### Maximum atomic spin moments for a set of crystals that contain niobium

This table summarizes maximum atomic spin moments of 11 crystals that contain niobium, as computed at the PBE level with GPAW. Crystal structures were relaxed beforehand with PBEsol. Mean atomic masses follow directly from the chemical formulae and were not computed.

| crystal | max. spin moment of an atom (μB) | mean atomic mass (u) |
|---|---|---|
| TiNbPb2O6 (P4/mmm) | 0.00 | 65.1 |
| HfTi2NbO8 (Cmm2) | 0.27 | 41.3 |
| NbZn2Ni9 (P4/mmm) | 0.37 | 62.7 |
| TiNbO4 (Pc) | 0.42 | 34.1 |
| Sr2NbRuO6 (C2/m) | 0.76 | 46.5 |
| Nb2Cr2C3 (I4/mmm) | 0.79 | 46.5 |
| NbVO4 (Pc) | 1.59 | 34.6 |
| Hf2NbVO8 (Cmm2) | 1.65 | 52.4 |
| Ta2NbVO8 (Pm) | 1.76 | 52.8 |
| NbCrS2O10 (P4) | 2.34 | 26.4 |
| NbCrPb (P-62m) | 2.34 | 117.4 |

The 3 crystals that contain titanium have a mean maximum atomic spin moment of 0.23 μB, the others 1.45 μB. No clear relation between maximum atomic spin moment and mean atomic mass is apparent in this table.